The volume per atom, density of states near the Fermi level and Fermi velocity of 11 crystals of space group R-3m that contain fluorine are listed in the table below. All values were calculated at the PBEsol level with VASP.

```
crystal  volume per atom (Å³)  DOS within 0.2 eV of the Fermi level (states/eV per atom)  mean Fermi velocity (×10⁵ m/s)
Co2PF                    10.1                                                       0.71                           2.649
Mn2NF                    10.1                                                       0.75                           2.109
Fe2NF                    10.3                                                       0.63                           2.250
Ni2PF                    10.8                                                       0.37                           2.395
Cu2PF                    12.2                                                       0.32                           5.863
Mn2PF                    13.3                                                       0.70                           3.074
Cd2NF                    14.4                                                       0.16                           2.312
Zn2PF                    14.6                                                       0.18                           5.493
Cd2PF                    17.6                                                       0.19                           4.678
Ga2SbF                   17.9                                                       0.20                           8.554
La2CF                    18.9                                                       0.36                           5.622
```

Among the crystals considered, Mn2NF has the highest density of states near the Fermi level, at 0.75 states/eV per atom, while the lowest density of states near the Fermi level, 0.16 states/eV per atom, is obtained for Cd2NF. In most cases, the density of states near the Fermi level is lower where the volume per atom is larger. Contrary to this tendency, La2CF has a larger volume per atom than Cd2NF (18.9 Å³ against 14.4 Å³), while its density of states near the Fermi level is higher (0.36 states/eV per atom against 0.16 states/eV per atom).